Calculations with PBEsol in the unnamed code gave the Debye temperature, elastic constant C12 and Young's modulus listed here. The table holds 11 crystals of four elements. These results say nothing about whether each crystal can be made. Some of them exist only on paper.

```
crystal       structure  elastic Debye temperature (K)  C12 (GPa)  Young's modulus (GPa)
Ta2VCN2            P3m1                         636.78     202.19                  532.0
HfTaNb2N4         P-6m2                         623.97     203.17                  503.8
Ba2SrTi3O9        P-3m1                         636.64     105.16                  287.1
B5SbAs3P            R3m                         658.05      54.97                  278.4
NbMnGaCo          F-43m                         488.11     162.61                  275.4
Ti2Al9Ni2Cu2       P3m1                         517.86      83.27                  160.8
Al6SbAs4P          P3m1                         368.29      48.00                   93.7
Al2CuPSe2         I-4m2                         345.39      39.93                   86.9
Ge3TeSeS           P3m1                         266.39      26.72                   72.8
MgCd5Te4Se2        P3m1                         165.26      35.74                   36.2
Cs2GePbI6         Fm-3m                         129.59       5.76                   24.2
```

The elastic constant C12 ranges from 5.76 GPa for Cs2GePbI6 to 203.17 GPa for HfTaNb2N4. Sort the crystals by Young's modulus. The elastic constant C12 then mostly rises along the list. So a higher Young's modulus tends to go with a higher elastic constant C12. Compare Ta2VCN2 with HfTaNb2N4. Ta2VCN2 has the higher Young's modulus: 532.0 GPa against 503.8 GPa. Its elastic constant C12 is lower, though: 202.19 GPa against 203.17 GPa.